## Crystals that contain oxygen: minimum direct gaps

We take 10 crystals that contain oxygen and compare their minimum direct gaps, calculated with HSE06 using VASP. The atoms sit where a prior PBE relaxation put them. Unlike the other columns, the mean atomic mass is fixed by the formula rather than calculated.

| crystal | mean atomic mass (u) | minimum direct gap (eV) |
|---|---|---|
| BeO (zinc blende) | 12.5 | 9.309 |
| CaCO3 (R3m) | 20.0 | 6.412 |
| KNbO3 (Amm2) | 36.0 | 4.390 |
| ZrTi3O8 (P1) | 30.2 | 4.182 |
| BaSrTi2O6 (Cm) | 41.7 | 4.106 |
| Li2NbVO6 (R3) | 25.4 | 4.076 |
| Ba2TaBiO6 (R-3) | 76.1 | 3.688 |
| SnPbBi2O6 (R-3) | 84.0 | 2.877 |
| Ba2HfPbO6 (P4/mmm) | 75.6 | 2.714 |
| WMoO6 (P4/mmm) | 47.0 | 1.062 |

A larger minimum direct gap usually comes with a lower mean atomic mass here, with some exceptions. Take KNbO3 and Li2NbVO6: the minimum direct gap is larger for KNbO3 (4.390 eV against 4.076 eV), but the mean atomic mass is higher (36.0 u against 25.4 u).